Using the unnamed code, the mean nearest-neighbour distance, density and formation energy of 14 crystals that contain tantalum were calculated with PBE. The results are tabulated below.

| crystal | mean nearest-neighbour distance (Å) | density (g/cm³) | formation energy (eV/atom) |
|---|---|---|---|
| Ta2C (Fd-3m) | 2.19 | 14.77 | -0.4982 |
| TaWMo2N4 (Pmm2) | 2.18 | 12.21 | -0.4634 |
| TaV2WCN3 (P3m1) | 2.12 | 11.05 | -0.6401 |
| TiTa2NbN4 (R3m) | 2.17 | 11.04 | -1.0964 |
| Sc2Ta2AgAu (Cm) | 2.95 | 10.86 | -0.0906 |
| Ta2NbO6 (P-3m1) | 2.10 | 9.79 | -2.2997 |
| Sc2TaNbAgAu (Cm) | 2.96 | 9.59 | -0.0979 |
| TaAl2Co3 (Pmma) | 2.54 | 8.91 | -0.4421 |
| TaNbP2 (Pc) | 2.54 | 8.75 | -1.0043 |
| TaNb2P3 (Cm) | 2.54 | 7.97 | -1.0130 |
| TaFeO4 (I-4m2) | 1.99 | 6.61 | -2.1654 |
| TaVO5 (C2/m) | 1.81 | 5.60 | -2.4861 |
| TaV2MoO8 (Cm) | 1.90 | 5.49 | -2.3021 |
| YTaP2Cl2 (R-3m) | 2.59 | 5.08 | -0.5933 |

The formation energy ranges from -2.4861 eV/atom for TaVO5 to -0.0906 eV/atom for Sc2Ta2AgAu. Where the mean nearest-neighbour distance is larger, the formation energy is usually higher too. An exception is seen for TaNbP2 and TaWMo2N4: TaNbP2 has the larger mean nearest-neighbour distance of the two (2.54 Å against 2.18 Å), yet its formation energy is lower (-1.0043 eV/atom against -0.4634 eV/atom). The crystals TaV2WCN3 and Ta2NbO6 have nearly the same mean nearest-neighbour distance (2.12 Å and 2.10 Å) but clearly different values of formation energy (-0.6401 eV/atom and -2.2997 eV/atom).